Volume per atom and minimum direct gap of crystals that contain carbon

For this report, 16 crystals that contain carbon were studied. Their volume per atom and minimum direct gap, as calculated with PBE in the unnamed plane-wave code, are shown in the table. The mean atomic mass in the table is not a result of the calculations. It follows directly from the formula of each crystal.

```
crystal   structure  mean atomic mass (u)  volume per atom (Å³)  minimum direct gap (eV)
MgZrSeC        P3m1                    52                 22.32                      1.2
TiZnSeC         R3m                    51                 18.06                      1.0
Sc2CO           R3m                    29                 15.24                      1.1
CO2        P4_12_12                    15                  7.80                      6.8
TiSi2CO8         C2                    20                 12.84                      4.0
GeC            R-3m                    42                 12.62                      1.6
CO2          P6_222                    15                  8.23                      6.2
TiSi5C6        P3m1                    22                 10.93                      1.5
SnC7             R3                    25                  7.89                      1.0
HfSi7C8         R3m                    29                 11.17                      1.1
ZrSi6C7         R3m                    25                 11.28                      1.0
Li4GeCS6         Cm                    25                 20.38                      1.3
SiSnC2       P6_3mc                    43                 13.35                      2.1
Na2PtC2       P-3m1                    53                 18.80                      0.4
SiC7           P3m1                    14                  6.87                      3.3
Sn2CO6         C222                    38                 16.82                      1.6
```

MgZrSeC has the largest volume per atom in the table (22.32 Å³), while the smallest volume per atom belongs to SiC7 (6.87 Å³). Crystals with a higher mean atomic mass mostly have a larger volume per atom as well, although this is a tendency and not a strict rule. An exception is GeC: its mean atomic mass is higher than that of Li4GeCS6 (42 u against 25 u), yet its volume per atom is smaller (12.62 Å³ against 20.38 Å³).